## Densities of states near the Fermi level of crystals that contain rhenium

We calculated densities of states near the Fermi level for 10 crystals that contain rhenium with PBEsol, using Quantum ESPRESSO, and put the results in the table below. The mean atomic mass follows directly from the chemical formula, so no calculation was needed for it.

| crystal | structure | DOS within 0.2 eV of the Fermi level (states/eV per atom) | mean atomic mass (u) |
|---|---|---|---|
| InRePb2O6 | Fm-3m | 0.34 | 81.14 |
| Co5Re3 | Pmm2 | 0.95 | 106.66 |
| ScTaV2Re2 | Imm2 | 0.45 | 116.70 |
| Fe3Re | P6_3/mmc | 1.00 | 88.44 |
| RuRe | R-3m | 0.98 | 143.64 |
| YReSi | P4/nmm | 0.81 | 101.07 |
| Re3Mo | P6_3/mmc | 1.04 | 163.65 |
| SrReO3 | P6_3mc | 0.44 | 64.37 |
| ZnAlRe2 | P4/mmm | 0.92 | 116.20 |
| ReMoO6 | Pmm2 | 0.15 | 47.27 |

There's a general trend here: the higher the density of states near the Fermi level, the higher the mean atomic mass, more or less. It doesn't hold for Fe3Re compared with ScTaV2Re2. Its density of states near the Fermi level is higher (1.00 states/eV per atom against 0.45 states/eV per atom), yet its mean atomic mass, at 88.44 u, is lower than that of ScTaV2Re2, at 116.70 u. Re3Mo has the highest density of states near the Fermi level here, 1.04 states/eV per atom. At the other end is ReMoO6, with 0.15 states/eV per atom.